Below are elastic constant C44, elastic constant C13 and minimum optical phonon frequency for 14 crystals of space group P4/mmm, as obtained from calculations with MACE-MPA-0 in MACE.

| crystal | C44 (GPa) | C13 (GPa) | min. optical phonon at Γ (cm⁻¹) |
|---|---|---|---|
| Mg2CdSnSe4 | 22 | 35.0 | 33 |
| Ba2NbCoO6 | 69 | 86.1 | -129 |
| Ba2TaAlO6 | 116 | 100.2 | 57 |
| AuPd2Sn | 33 | 105.7 | 49 |
| Mn3Zn4W | 94 | 111.7 | -85 |
| LaLuAl2O6 | 134 | 119.0 | -108 |
| In3Ni9C | 82 | 122.0 | 78 |
| La3Al2FeO9 | 119 | 122.4 | 54 |
| Hf2NiRu | 46 | 123.0 | 68 |
| Al2RhMo | 100 | 124.1 | 64 |
| KLaRu2O6 | 62 | 140.8 | 41 |
| MnNi6Pd | 118 | 145.2 | 129 |
| NiRu2Si2Ge | 49 | 177.8 | 68 |
| CoNiW2 | 90 | 184.7 | 91 |

Where the minimum optical phonon frequency is higher, the elastic constant C13 is usually higher too. In3Ni9C and KLaRu2O6 do not follow this tendency. In3Ni9C has the higher minimum optical phonon frequency (78 cm⁻¹ against 41 cm⁻¹), but its elastic constant C13 is lower (122.0 GPa against 140.8 GPa). Mean minimum optical phonon frequency: 87 cm⁻¹ for the 5 crystals that contain nickel, -3 cm⁻¹ for the remaining ones. The highest minimum optical phonon frequency in the table belongs to MnNi6Pd (129 cm⁻¹), the lowest to Ba2NbCoO6 (-129 cm⁻¹).

Table note: a negative phonon frequency is an imaginary frequency. Its presence means the structure is not stable in this form.